In this example, SIESTA 5.4.2 and revPBE were used to calculate the density of states near the Fermi level, formation energy and mean nearest-neighbour distance for 8 crystals that contain niobium, and the results are collected in the table below. Strictly speaking, the mean atomic mass is not a result of these calculations but a value that follows from the formula.

| crystal | mean atomic mass (u) | DOS within 0.2 eV of the Fermi level (states/eV per atom) | formation energy (eV/atom) | mean nearest-neighbour distance (Å) |
|---|---|---|---|---|
| Nb2W3 (I4/mmm) | 147.47 | 0.5 | -0.045 | 2.79 |
| ZrNbSi4 (Amm2) | 49.41 | 0.5 | -0.495 | 2.57 |
| TaNbN2 (P3m1) | 75.47 | 0.3 | -0.838 | 1.99 |
| NbP (WC type) | 61.94 | 0.3 | -1.007 | 2.56 |
| NbN (rock salt) | 53.46 | 0.5 | -1.027 | 2.22 |
| Ta2NbN3 (P-62m) | 82.80 | 0.1 | -1.235 | 2.11 |
| Sr2NbRuO6 (I4/m) | 46.52 | 0.3 | -2.473 | 2.14 |
| Ba2TiNbO6 (P4/mmm) | 51.14 | 0.2 | -2.967 | 2.21 |

Among these crystals, Nb2W3 has the largest mean nearest-neighbour distance (2.79 Å). The smallest value, 1.99 Å, is found for TaNbN2. As a general pattern, the density of states near the Fermi level tends to be higher where the mean nearest-neighbour distance is larger. Some crystals may not follow it. Not every pair follows it. Compare Ba2TiNbO6 and TaNbN2: the mean nearest-neighbour distance of Ba2TiNbO6 is 2.21 Å, that of TaNbN2 is 1.99 Å, but for the density of states near the Fermi level we find 0.2 states/eV per atom for Ba2TiNbO6 and 0.3 states/eV per atom for TaNbN2, so the density of states near the Fermi level of Ba2TiNbO6 is lower. Look at Ta2NbN3 next to Sr2NbRuO6. Both have about the same mean nearest-neighbour distance (2.11 Å against 2.14 Å), but the density of states near the Fermi level is 0.1 states/eV per atom for Ta2NbN3 and 0.3 states/eV per atom for Sr2NbRuO6.